**Calculated mean nearest-neighbour distance and surface energy for films with (0001) faces**

Below, mean nearest-neighbour distance and surface energy for 10 films with (0001) faces. All of it was calculated in LAMMPS 22 Jul 2025 at the MEAM level.

```
crystal	crystal structure	film	mean nearest-neighbour distance (Å)	surface energy (J/m²)
Cu(0001)	hcp	16.5 Å	2.5323	1.2
Ag(0001)	P6_3/mmc	4.8 Å	2.7975	0.8
Ni(0001)	hcp	18.1 Å	2.4781	1.5
Ir(0001)	hcp	11.1 Å	2.7108	2.8
Pb(0001)	hcp	5.8 Å	3.3439	0.3
Ti(0001)	P6/mmm	7.5 Å	2.7559	2.2
Rh(0001)	hcp	19.5 Å	2.6818	2.5
CoCu2(0001)	P-3m1	6.3 Å	2.5263	1.2
LiMg2(0001)	P6_3/mmc	7.6 Å	3.0378	0.7
Li(0001)	R-3m	14.9 Å	3.0470	0.4
```

The highest surface energy belongs to Ir(0001), at 2.8 J/m², and the lowest surface energy to Pb(0001), at 0.3 J/m². As the mean nearest-neighbour distance goes up, the surface energy mostly goes down. Compare Ir(0001) and Ni(0001). The mean nearest-neighbour distance of Ir(0001) is larger (2.7108 Å against 2.4781 Å), but its surface energy is higher (2.8 J/m² against 1.5 J/m²).